The table below gives the Fermi velocity and density of states near the Fermi level of 8 crystals of space group R-3m that contain molybdenum, as calculated with r2SCAN in VASP 6.6.1. Structural relaxation preceded these calculations and was carried out with PBE. The values of mean atomic mass are taken from the formula of each crystal and were not calculated.

```
crystal	mean Fermi velocity (×10⁵ m/s)	mean atomic mass (u)	DOS within 0.2 eV of the Fermi level (states/eV per atom)
IrMo	6.56	144.1	0.77
RhMo	6.12	99.4	0.89
RuMo	5.75	98.5	0.98
CoMo	4.96	77.4	0.84
TaMoC2	5.88	75.2	0.43
Mo2N	4.05	68.6	0.55
ZrMoN2	4.82	53.8	0.51
TiMoC2	5.38	42.0	0.32
```

The Fermi velocity ranges from 4.05 ×10⁵ m/s for Mo2N to 6.56 ×10⁵ m/s for IrMo. Crystals with a higher Fermi velocity tend, on the whole, to have a higher mean atomic mass as well. Compare TiMoC2 and Mo2N: the Fermi velocity is higher for TiMoC2 (5.38 ×10⁵ m/s against 4.05 ×10⁵ m/s), whereas the mean atomic mass of TiMoC2 is lower (42.0 u against 68.6 u). This does not follow the tendency. Down one group of the periodic table, with all other elements unchanged, the Fermi velocity rises steadily: CoMo 4.96 ×10⁵ m/s, RhMo 6.12 ×10⁵ m/s, IrMo 6.56 ×10⁵ m/s.